**Point defects in crystals that contain oxygen, calculated maximum gap near the Fermi level and maximum atomic spin moment**

The table lists maximum gap near the Fermi level and maximum atomic spin moment for 16 point defects in crystals that contain oxygen, calculated with revPBE in SIESTA 5.4.2. The geometries come from an earlier relaxation with PBE.

```
crystal,crystal structure,defect,max. gap near the Fermi level (eV),max. spin moment of an atom (μB)
BiFeO3,R3c,"Mn-doped, cell of 30 atoms",0.558,3.780
SrTiO3,R3m,"Fe-doped, cell of 35 atoms",0.942,3.153
Li2NiW2O8,P-1,"W vacancy, cell of 25 atoms",0.331,0.933
SiO2,C2,"Si vacancy (site 3 of 4), cell of 23 atoms",3.178,0.828
NbVO5,Cm,"O vacancy (next to 1 Nb and 2 V), cell of 27 atoms",1.487,0.800
ZrHf3O8,P-4m2,"Ta-doped, cell of 48 atoms",3.871,0.693
Al2Ga2GeO8,Cm,"Al vacancy (4-fold site), cell of 25 atoms",2.470,0.629
KBe2BO3F2,R32,"Si-doped, cell of 36 atoms",2.434,0.579
MgZn5O6,Cm,"Cu-doped, cell of 24 atoms",0.631,0.573
MgZnO2,P-4m2,"Cu-doped, cell of 32 atoms",1.281,0.566
HfSn3O8,Pmmm,"P-doped, cell of 24 atoms",0.357,0.540
LaYNb2O8,C2,"Nb interstitial, cell of 25 atoms",2.254,0.375
HfO2,P2_1/c,"Cu-doped, cell of 24 atoms",3.728,0.356
Li2IrReO6,R-3,"Li vacancy, cell of 39 atoms",0.207,0.233
GeSnP4O14,P1,12.5% Si,3.755,0.184
Ga4GeO8,C2/m,"Zn-doped, cell of 26 atoms",2.031,0.181
```

Of all entries, Mn-doped BiFeO3 has the largest maximum atomic spin moment (3.780 μB) and Zn-doped Ga4GeO8 the smallest (0.181 μB). Here maximum atomic spin moment says little about maximum gap near the Fermi level. Si-doped KBe2BO3F2 and Cu-doped MgZn5O6 have nearly the same maximum atomic spin moment (0.579 μB and 0.573 μB) but clearly different maximum gaps near the Fermi level (2.434 eV and 0.631 eV).